# Calculated maximum shift of a host atom and outward shift of the neighbours for point defects in crystals that contain scandium

Here are maximum shift of a host atom and outward shift of the neighbours for 13 point defects in crystals that contain scandium. Every value was calculated with PET-MAD-S 1.6, using UPET.

```
crystal     crystal structure                                                                         defect  max. shift of a host atom (Å)  mean outward shift of neighbours (Å)
Y2Sc2InN5                  Cm                              In-on-Sc antisite (site 1 of 2), cell of 30 atoms                           0.07                                 0.056
Sc2GaInO6                  R3                                            Ga-on-In antisite, cell of 40 atoms                           0.19                                -0.120
Sc7P3                  P6_3mc                                                    P vacancy, cell of 39 atoms                           0.17                                -0.039
ScTaInC                P6_3mc  Sc-on-Ta antisite, +0.8% biaxial strain in the (0001) plane, cell of 32 atoms                           0.07                                 0.048
Y3ScCu4                 Im-3m                                             Y-on-Cu antisite, cell of 32 atoms                           0.19                                 0.182
ScN                 rock salt                                                    N vacancy, cell of 31 atoms                           0.07                                 0.074
Sr2Sc2As2C              P-6m2                                                   Sr vacancy, cell of 27 atoms                           0.41                                 0.204
Sc3GaN4                P4/mmm                              Ga-on-Sc antisite (site 2 of 2), cell of 32 atoms                           0.03                                -0.017
ScNbB2                 Pmn2_1                                      B vacancy (site 2 of 2), cell of 31 atoms                           0.17                                 0.166
Sc3InN4                I4/mmm                              In-on-Sc antisite (site 1 of 2), cell of 40 atoms                           0.05                                 0.041
LaY2ScO6                   R3                               Sc-on-Y antisite (site 2 of 2), cell of 40 atoms                           0.14                                -0.102
Sc4InN5                  R-3m                                      N vacancy (site 2 of 3), cell of 29 atoms                           0.11                                 0.016
Sc2AlN3                  C2/m                                     N vacancy (next to 6 Sc), cell of 35 atoms                           0.06                                 0.052
```

Maximum shift of a host atom and outward shift of the neighbours show no clear relation here.